## Calculated band gap, effective hole mass and effective electron mass of crystals of three elements

Below are the band gap, effective hole mass and effective electron mass of 7 crystals of three elements. All values come from PBEsol calculations run in FLEUR. Geometries were taken from a prior relaxation with PBE+D3(BJ).

\begin{tabular}{lrrrr}
\hline
crystal & structure & band gap (eV) & hole mass (mₑ) & electron mass (mₑ) \\
\hline
InSbS3 & C2/m & 0.91 & 0.695 & 0.357 \\
ZnSnO2 & P4/nmm & 1.25 & 0.652 & 0.376 \\
Sc2Zn2S5 & P-3m1 & 1.11 & 1.006 & 0.383 \\
Zr2SeS3 & P3m1 & 0.32 & 0.284 & 0.532 \\
ZnSnO2 & I4mm & 1.12 & 0.535 & 0.242 \\
SnPbP2 & R3m & 0.38 & 0.399 & 0.375 \\
WMoO4 & P-6m2 & 0.44 & 0.530 & 0.639 \\
\hline
\end{tabular}

Crystals with a larger effective hole mass mostly have a larger band gap as well. InSbS3 departs from this pattern relative to ZnSnO2 (I4mm). Its effective hole mass is larger, 0.695 mₑ against 0.535 mₑ, while its band gap is smaller, 0.91 eV against 1.12 eV. The effective hole mass is largest for Sc2Zn2S5 (1.006 mₑ) and smallest for Zr2SeS3 (0.284 mₑ).